## Computed maximum atomic spin moment and Fermi velocity of crystals that contain iron

For 12 crystals that contain iron I calculated the maximum atomic spin moment and Fermi velocity with LAK, running the calculations in VASP 6.6.1. The results are in the table that follows. The geometries were fixed in advance by a relaxation with PBEsol, and these calculations used them as they were.

```
crystal   structure  max. spin moment of an atom (μB)  mean Fermi velocity (×10⁵ m/s)
FeAgO2         R-3m                             2.280                             1.9
MnFe2Si     Heusler                             2.350                             2.9
InFeMo         I4mm                             2.429                             4.3
Fe3Ni          R-3m                             2.802                             5.0
Fe3Sn         Fm-3m                             2.815                             3.4
FeCo2Ni      P4/mmm                             2.969                             4.6
Fe3Pd          Cmmm                             3.017                             3.6
FeCoPt         Imm2                             3.126                             3.8
MnFeCo         I4mm                             3.171                             4.0
Fe2NF          R-3m                             3.228                             3.0
FeCoCuPd       Pmmm                             3.248                             4.1
CaFeO2       P4/mmm                             3.410                             4.0
```

I find the largest maximum atomic spin moment for CaFeO2, 3.410 μB, and the smallest for FeAgO2, 2.280 μB. Knowing the maximum atomic spin moment of a crystal in this table tells me little about its Fermi velocity.

Compare Fe3Ni with Fe3Sn. With 2.802 μB and 2.815 μB, the two are almost alike in maximum atomic spin moment, yet the Fermi velocity is 5.0 ×10⁵ m/s for Fe3Ni and 3.4 ×10⁵ m/s for Fe3Sn. Averaged over the 4 crystals that contain cobalt, the maximum atomic spin moment is 3.128 μB, compared with 2.791 μB for the remaining crystals.